## Longitudinal speed of sound and density of states near the Fermi level in crystals that contain tungsten

Here we look at 11 crystals that contain tungsten. The table shows their longitudinal speed of sound and density of states near the Fermi level. We calculated these values with PBEsol, using the unnamed plane-wave code.

| crystal | structure | longitudinal speed of sound (km/s) | DOS within 0.2 eV of the Fermi level (states/eV per atom) |
|---|---|---|---|
| W2Si3Ge | P4mm | 6.7 | 0.1 |
| WSiN2 | P3m1 | 6.9 | 0.1 |
| Al2W5Mo | P-4m2 | 5.6 | 0.4 |
| Rb2WCl6 | Fm-3m | 2.5 | 1.2 |
| TaWGe | P3m1 | 4.3 | 0.6 |
| RuW | P4/mmm | 5.7 | 1.0 |
| NbWSi4 | Cmmm | 7.4 | 0.3 |
| CuIrWMo | Pmm2 | 5.4 | 0.7 |
| WSiGe | P4/nmm | 6.3 | 0.2 |
| InWO4 | Cmmm | 6.1 | 0.2 |
| Nb3W2 | Fmmm | 5.1 | 0.8 |

Now split the table into two groups. 4 crystals contain silicon. Their mean density of states near the Fermi level is 0.2 states/eV per atom. The remaining crystals have a mean density of states near the Fermi level of 0.7 states/eV per atom. Now compare the density of states near the Fermi level with the longitudinal speed of sound. Crystals with a higher density of states near the Fermi level mostly have a lower longitudinal speed of sound. This is a tendency, not a strict rule. Not every crystal follows this trend. Compare RuW with TaWGe. RuW has the higher density of states near the Fermi level of the two, 1.0 states/eV per atom against 0.6 states/eV per atom. Yet its longitudinal speed of sound is higher, 5.7 km/s against 4.3 km/s.